**Change in volume per atom and distance to the site's neighbours for a set of point defects in crystals that contain sulfur**

Calculations with rev-vdW-DF2 in VASP 6.6.1 were carried out for 8 point defects in crystals that contain sulfur. The table gives the resulting change in volume per atom and distance to the site's neighbours.

| crystal | crystal structure | defect | change in volume (%) | mean distance to neighbours (Å) |
|---|---|---|---|---|
| VWS4 | P-6m2 | Cr-doped, cell of 24 atoms | −1.228 | 2.3150 |
| TaReMo2S8 | Pmm2 | N-doped, cell of 24 atoms | −0.654 | 2.0092 |
| TaMoSe2S2 | P-6m2 | Nb-doped, cell of 24 atoms | 0.012 | 2.4790 |
| SiSn2S4 | P2_1/c | Au-doped, cell of 28 atoms | 0.039 | 2.4770 |
| Ge4S3O | Pm | 6.25% In | 1.149 | 2.6010 |
| Sn2SeS3 | P3m1 | Br-doped, cell of 24 atoms | 2.208 | 2.8882 |
| Ga3InS4 | P3m1 | Te-doped, cell of 32 atoms | 3.067 | 2.6243 |
| WMoTe2S2 | P3m1 | Sb-doped, cell of 24 atoms | 3.548 | 2.8311 |

- In most cases, a crystal with a larger distance to the site's neighbours also has a larger change in volume per atom.
- The tendency does not hold for Cr-doped VWS4 and N-doped TaReMo2S8. Although the distance to the site's neighbours of Cr-doped VWS4 is larger (2.3150 Å, compared with 2.0092 Å), its change in volume per atom of −1.228 % is smaller than the −0.654 % of N-doped TaReMo2S8.
- The largest change in volume per atom in the table belongs to Sb-doped WMoTe2S2, at 3.548 %. The smallest belongs to Cr-doped VWS4, at −1.228 %.